## Elastic constant C44, Debye temperature and lattice parameter a of crystals of space group P-4m2 that contain nitrogen

This file holds elastic constant C44, Debye temperature and lattice parameter a for 6 crystals of space group P-4m2 that contain nitrogen. The values come from PBEsol calculations run in GPAW. Mean atomic mass comes from the chemical formula, not from the calculations.

| crystal | mean atomic mass (u) | C44 (GPa) | elastic Debye temperature (K) | a (Å) |
|---|---|---|---|---|
| Co2NCl | 41.83 | 13 | 342.5 | 2.948 |
| ScInN2 | 46.95 | 61 | 394.5 | 3.495 |
| HfMoN2F2 | 56.74 | 51 | 472.7 | 3.579 |
| Co2IN | 64.69 | 5 | 182.3 | 3.260 |
| In2PN | 68.66 | 44 | 309.0 | 3.839 |
| In2AsN | 79.64 | 35 | 250.5 | 3.958 |

Crystals with a higher elastic constant C44 mostly have a higher Debye temperature as well. There are exceptions. One exception is ScInN2. It has a higher elastic constant C44 than HfMoN2F2 (61 GPa against 51 GPa), but its Debye temperature is lower (394.5 K against 472.7 K).

3 crystals in the table contain indium. Their mean elastic constant C44 is 47 GPa, against 23 GPa for the rest. ScInN2 has the highest elastic constant C44 in the table, 61 GPa. Co2IN has the lowest elastic constant C44, 5 GPa.